Crystals of space group Fm-3m that contain hydrogen: volume per atom and refractive index

Below are PBEsol results for 14 crystals of space group Fm-3m that contain hydrogen. The calculations were run in VASP 6.6.1 and give the volume per atom and refractive index of each crystal.

| crystal | volume per atom (Å³) | long-wavelength refractive index |
|---|---|---|
| Zn2FeH6 | 6.525 | 2.922 |
| Mg2OsH6 | 8.033 | 2.284 |
| Na2LiAlH6 | 9.649 | 1.941 |
| Ca2OsH6 | 10.177 | 2.179 |
| Na2PtH6 | 10.526 | 1.850 |
| BaCaLi2H6 | 10.771 | 2.329 |
| KB3H3 | 11.772 | 1.717 |
| Sr2OsH6 | 11.971 | 2.103 |
| K2NaAlH6 | 12.848 | 1.833 |
| K2PtH6 | 14.542 | 1.697 |
| CsB3H3 | 14.974 | 1.697 |
| Cs2NaAlH6 | 15.222 | 1.974 |
| Rb2PtH6 | 16.613 | 1.674 |
| Cs2PtH6 | 19.252 | 1.690 |

The volume per atom generally decreases with increasing refractive index. This holds for most, though not necessarily all, of the crystals. The trend does not hold for Cs2NaAlH6 and KB3H3. Cs2NaAlH6 has a higher refractive index than KB3H3 (1.974 and 1.717). Its volume per atom of 15.222 Å³ is still larger than the 11.772 Å³ of KB3H3. For Na2PtH6 10.526 Å³, K2PtH6 14.542 Å³, Rb2PtH6 16.613 Å³, Cs2PtH6 19.252 Å³, the volume per atom increases monotonically. The only change along the series is one element descending its group. Averaged over the 3 crystals that contain caesium, the volume per atom is 16.483 Å³. Averaged over the rest, it is 11.221 Å³.

These calculations say nothing about whether all the crystals can be made. A few of them exist only on paper.